### The ionisation energy and minimum direct gap of films with (100) faces that contain oxygen

Calculations with r2SCAN in VASP give the ionisation energy and minimum direct gap of the 16 films with (100) faces that contain oxygen collected in the table.

```
crystal	crystal structure	film	ionisation energy (eV)	minimum direct gap (eV)
LaLuO3(100)	P2_1/m	11.9 Å	5.44	3.781
KAg2AsO4(100)	I-42m	5.9 Å	5.52	1.292
ZnO(100)	P4_2/mnm	11.0 Å	5.74	1.403
HfO2(100)	C2/m	12.6 Å	5.90	4.205
BaZrO3(100)	I4/mcm	11.9 Å	6.17	4.094
SrBiClO2(100)	Cmcm	5.7 Å	6.37	2.847
Zn2AgBO4(100)	I-42m	4.7 Å	6.48	1.494
Li2GeO3(100)	Cmc2_1	14.5 Å	6.50	4.502
ZrTiO4(100)	Pmma	7.8 Å	6.95	3.333
TiWO5(100)	Pmn2_1	3.8 Å	7.20	3.077
HfSnO4(100)	P2_1/m	11.3 Å	7.20	2.737
V2O5(100)	Pmmn	8.8 Å	7.54	1.873
SiGeO4(100)	Cmmm	9.2 Å	8.18	3.321
ZrGeO4(100)	Cmmm	6.5 Å	8.30	2.251
TiGeO4(100)	P-42_1m	4.6 Å	8.54	3.567
SiO2(100)	rutile	8.4 Å	9.10	5.571
```

Looking down the column for ionisation energy, we find the highest value for SiO2(100) (9.10 eV) and the lowest for LaLuO3(100) (5.44 eV). Knowing the minimum direct gap of a crystal in this table tells us little about its ionisation energy. The 4 crystals that contain germanium have a mean ionisation energy of 7.88 eV, the others one of 6.63 eV.